Data brief on crystals of space group I-4 that contain selenium: lattice parameter a, band gap, maximum zone-centre phonon frequency without LO shift and minimum optical phonon frequency

This brief covers 7 crystals of space group I-4 that contain selenium. The lattice parameter a, band gap, maximum zone-centre phonon frequency without LO shift and minimum optical phonon frequency in the table come from my HSE06 calculations in the unnamed code.

| crystal | a (Å) | band gap (eV) | max. phonon at Γ, no LO shift (cm⁻¹) | min. optical phonon at Γ (cm⁻¹) |
|---|---|---|---|---|
| AlGaSe5 | 7.43 | 2.45 | 387.03 | 76.47 |
| GeSnSe4 | 6.13 | 2.46 | 289.58 | 48.42 |
| MgAg2GeSe4 | 6.04 | 1.60 | 276.95 | 27.28 |
| LiAl2AgSe4 | 5.94 | 3.12 | 369.83 | 50.74 |
| InAgGeSe4 | 5.86 | 1.91 | 280.55 | 46.86 |
| LiAgB2Se4 | 5.71 | 2.80 | 615.29 | 59.58 |
| AlGaCu2Se4 | 5.64 | 1.78 | 352.87 | 63.38 |

Across this table, knowing the lattice parameter a says little about the maximum zone-centre phonon frequency without LO shift. I note that LiAgB2Se4 and AlGaCu2Se4 are close in lattice parameter a, 5.71 Å versus 5.64 Å, yet far apart in maximum zone-centre phonon frequency without LO shift, 615.29 cm⁻¹ versus 352.87 cm⁻¹.

The largest lattice parameter a in the table belongs to AlGaSe5, at 7.43 Å, and the smallest to AlGaCu2Se4, at 5.64 Å. Mean lattice parameter a: 5.89 Å for the 4 crystals that contain silver, 6.40 Å for all others.